Crystals of space group P4/mmm: minimum direct gaps

The minimum direct gaps listed here for 14 crystals of space group P4/mmm are calculated values. We obtained them with PBE0@PBE in GPAW. The crystal structures were relaxed beforehand with a different method, PBEsol. The mean atomic mass in the table is not a result of the calculations. It follows directly from the formula.

```
crystal      mean atomic mass (u)  minimum direct gap (eV)
Na2BrCl                     40.33                      6.6
SrHfAl2O6                   41.61                      5.4
NbAlPb2O6                   63.03                      3.0
K2BrCl                      48.39                      6.5
Cs2BrCl                     95.29                      6.8
NbGaPb2O6                   67.30                      3.4
CaZrAl2O6                   28.13                      5.2
Rb2BrCl                     71.57                      6.4
LaBi2ClO4                   82.04                      3.4
K2TaSbO6                    47.69                      3.7
LiMg14BiO16                 25.38                      4.0
K4HI3                       67.26                      5.2
KLaZr2O6                    45.64                      5.8
La2MgGeO6                   47.07                      5.6
```

The minimum direct gap ranges from 3.0 eV for NbAlPb2O6 to 6.8 eV for Cs2BrCl. Knowing the minimum direct gap of a crystal in this table tells you little about its mean atomic mass. Moving one element down a group of the periodic table gives Na2BrCl 6.6 eV, K2BrCl 6.5 eV, Rb2BrCl 6.4 eV, Cs2BrCl 6.8 eV. Here the minimum direct gap shows no steady trend. Of the crystals in the table, 4 contain bromine. Their minimum direct gap averages 6.6 eV, while the other crystals average 4.5 eV.

Not every crystal here is known to be makeable. These calculations cannot show that, and some of the entries exist only on paper.